Using PET-OMat-S in UPET, we calculated the maximum zone-centre phonon frequency without LO shift and lattice parameter b of 9 crystals of space group Pmmm that contain rhodium, and the results are collected in the table below.

```
crystal   max. phonon at Γ, no LO shift (cm⁻¹)  b (Å)
TiAlCoRh                                355.49  4.169
AlFePtRh                                275.83  4.094
AlAgPtRh                                235.92  4.131
CuRh3                                   235.16  3.739
FeCoPdRh                                226.85  3.818
NiRhRu2                                 221.10  3.774
TaCoRhRu                                220.64  3.821
NbCoRhRu                                213.19  3.817
Hf2GaRh                                 188.56  3.593
```

On the whole, crystals with a higher maximum zone-centre phonon frequency without LO shift also have a larger lattice parameter b, though the rule is not strict. One pair that breaks the pattern is CuRh3 and TaCoRhRu. Although CuRh3 has a higher maximum zone-centre phonon frequency without LO shift (235.16 cm⁻¹, compared with 220.64 cm⁻¹ for TaCoRhRu), its lattice parameter b is smaller (3.739 Å, compared with 3.821 Å). For maximum zone-centre phonon frequency without LO shift, TiAlCoRh sits at the upper end of the table with 355.49 cm⁻¹ and Hf2GaRh at the lower end with 188.56 cm⁻¹.